### Calculation record: volume per atom, formation energy and band gap of crystals that contain indium

The following table holds the volume per atom, formation energy and band gap of 18 crystals that contain indium. The values come from calculations in GPAW with revPBE. The calculations do not determine the mean atomic mass, which the formula gives.

| crystal | volume per atom (Å³) | formation energy (eV/atom) | band gap (eV) | mean atomic mass (u) |
|---|---|---|---|---|
| AlIn2AsP2 (Cm) | 25.8 | -0.35 | 0.721 | 65.6 |
| Y3InC (Pm-3m) | 24.2 | -0.60 | 0.000 | 78.7 |
| AlGaIn4As2P4 (Cm) | 25.9 | -0.33 | 0.445 | 69.1 |
| ScInN2 (R-3m) | 12.4 | -0.62 | 1.903 | 46.9 |
| InAlN2 (R-3m) | 10.9 | -0.14 | 1.602 | 42.5 |
| In2O3 (C2/m) | 14.0 | -1.34 | 0.794 | 55.5 |
| InCuTe2 (P-4m2) | 32.0 | -0.30 | 0.000 | 108.4 |
| ScAl2InO6 (R3) | 10.5 | -2.52 | 3.413 | 31.0 |
| InFeCo2 (Heusler) | 13.6 | 0.06 | 0.000 | 72.1 |
| AlInCu2O4 (P-3m1) | 12.5 | -1.35 | 0.612 | 41.6 |
| ScGaIn2O6 (R3) | 12.2 | -1.92 | 2.264 | 44.0 |
| AlInO3 (R3c) | 10.8 | -2.03 | 2.302 | 38.0 |
| BeInAs (P6_3/mmc) | 21.5 | 0.00 | 0.000 | 66.3 |
| GaInN2 (R-3m) | 11.5 | 0.34 | 0.413 | 53.1 |
| AlGa2InO6 (R3) | 10.7 | -1.84 | 2.298 | 37.7 |
| Sc2AlInN4 (Cmmm) | 11.3 | -0.91 | 1.010 | 36.0 |
| ScInO3 (R3c) | 12.8 | -2.36 | 2.728 | 41.6 |
| In3SbAsP (Imm2) | 31.1 | -0.20 | 0.000 | 95.4 |

Averaged over the 5 crystals that contain scandium, the band gap is 2.264 eV. For the remaining crystals it is 0.707 eV. Ordering the crystals by band gap shows that the mean atomic mass is generally lower where the band gap is larger. The tendency does not hold for ScInN2 compared with AlInCu2O4. Although the band gap of ScInN2 is larger, at 1.903 eV against 0.612 eV, its mean atomic mass of 46.9 u is higher than the 41.6 u of AlInCu2O4.